Crystals that contain tantalum compared by density and volume per atom

For 13 crystals that contain tantalum, density and volume per atom were computed using r2SCAN+rVV10 in the unnamed code, and the results are collected below. The mean atomic mass is not a calculated result. It follows directly from the formula.

| crystal | structure | density (g/cm³) | volume per atom (Å³) | mean atomic mass (u) |
|---|---|---|---|---|
| Ta6VC7 | Immm | 13.4 | 10.792 | 87 |
| TiTaNbRu3 | P4mm | 11.4 | 15.225 | 104 |
| Ta6NbC7 | Immm | 13.5 | 11.067 | 90 |
| TaNbO5 | Cmmm | 4.5 | 18.738 | 51 |
| TaCrN | P4/nmm | 12.5 | 10.953 | 82 |
| Ba2LaTaO6 | Fm-3m | 7.0 | 16.287 | 69 |
| TaNbAl2O8 | Cm | 5.4 | 11.777 | 38 |
| Ta2CrRuN2 | P4mm | 13.2 | 11.379 | 90 |
| ZrTa6C7 | Immm | 13.3 | 11.281 | 90 |
| Ta2Re2Te7Se | P3m1 | 9.1 | 25.896 | 142 |
| TaReS4 | P-6m2 | 7.4 | 18.638 | 83 |
| Ta2Al3Ni | P6_3/mmc | 9.6 | 14.491 | 84 |
| Hf2TaSi2 | P4/mbm | 11.6 | 16.968 | 119 |

In general, the volume per atom falls as the density rises, with a few departures. Not every pair fits. Hf2TaSi2 has 11.6 g/cm³ for the density and TaNbAl2O8 has 5.4 g/cm³, but the volume per atom of Hf2TaSi2 (16.968 Å³) is larger than that of TaNbAl2O8 (11.777 Å³). Why Hf2TaSi2 is denser than TaNbAl2O8 despite a larger volume per atom: heavier atoms. They weigh 119 u on average in Hf2TaSi2 and 38 u in TaNbAl2O8. With density equal to mean atomic mass over volume per atom, this is the reason. Mean volume per atom: 11.047 Å³ for the 3 crystals that contain carbon, 16.035 Å³ for all others. Of all entries, Ta2Re2Te7Se has the largest volume per atom (25.896 Å³) and Ta6VC7 the smallest (10.792 Å³).